This page gathers volume per atom, density and lattice parameter c for 6 crystals of space group Cc. None of these numbers are measured. They come from r2SCAN+D4 calculations run in the unnamed code.

```
crystal         volume per atom (Å³)  density (g/cm³)  c (Å)
NaH3SO5                         10.5              2.2  7.914
GaCuSiO4                        11.1              4.8  5.660
Ca2MgN2                         16.0              2.8  6.215
AlGaTeS2                        25.4              3.8  7.101
AlGa2Cd3Bi3Te3                  33.2              6.3  7.809
NaH3SeO5                        11.3              2.7  8.080
```

The largest volume per atom in the table belongs to AlGa2Cd3Bi3Te3 (33.2 Å³). The smallest volume per atom belongs to NaH3SO5 (10.5 Å³). On the whole, a higher density goes with a larger volume per atom in this table. Expect some exceptions. The tendency does not hold for GaCuSiO4 and Ca2MgN2. The density of GaCuSiO4 is 4.8 g/cm³ and that of Ca2MgN2 is 2.8 g/cm³, but the volume per atom of GaCuSiO4 (11.1 Å³) is smaller than that of Ca2MgN2 (16.0 Å³). To get the density, divide the mean atomic mass by the volume per atom. If the mass is in u and the volume in Å³, a factor of 1.6605 converts the result to g/cm³. Crystals that contain oxygen (3 of them) have a mean volume per atom of 11.0 Å³, whereas the other crystals average 24.9 Å³.